## Calculated band gap on the k-point mesh and net spin moment per atom of crystals that contain oxygen

We calculated the band gap on the k-point mesh and net spin moment per atom of 9 crystals that contain oxygen with r2SCAN, using VASP, and collect the results here. All calculations start from structures relaxed with PBE+U. Gaps under 0.1 eV are given as zero. The column with the mean atomic mass needs no calculation, since it follows from the formula.

| crystal | gap on the k-point mesh (eV) | mean atomic mass (u) | net moment per atom (μB) |
|---|---|---|---|
| MnCrSnO4 (P2_12_12_1) | 0.00 | 41.38 | 0.00 |
| Ca4CrRe2O12 (R-3m) | 0.00 | 40.88 | 0.10 |
| Mn2Co3RuO8 (C2/m) | 0.00 | 36.84 | 0.50 |
| AlInNi2O5 (P6_3/mmc) | 0.00 | 37.69 | 0.00 |
| MgFe6O8 (Fm-3m) | 0.00 | 32.49 | 1.47 |
| Cr2InMo4O17 (P-3m1) | 0.26 | 36.44 | 0.12 |
| NaLa4FeO8 (Cmmm) | 0.95 | 54.46 | 0.00 |
| Cs2KCrO3 (P2_13) | 0.99 | 57.84 | 0.43 |
| MnSO4 (Cmcm) | 3.32 | 25.17 | 0.00 |

Sorting the crystals by net spin moment per atom does not put them in any recognizable order of band gap on the k-point mesh. These calculations do not settle whether each crystal can be made. A few of them have so far been described only on paper.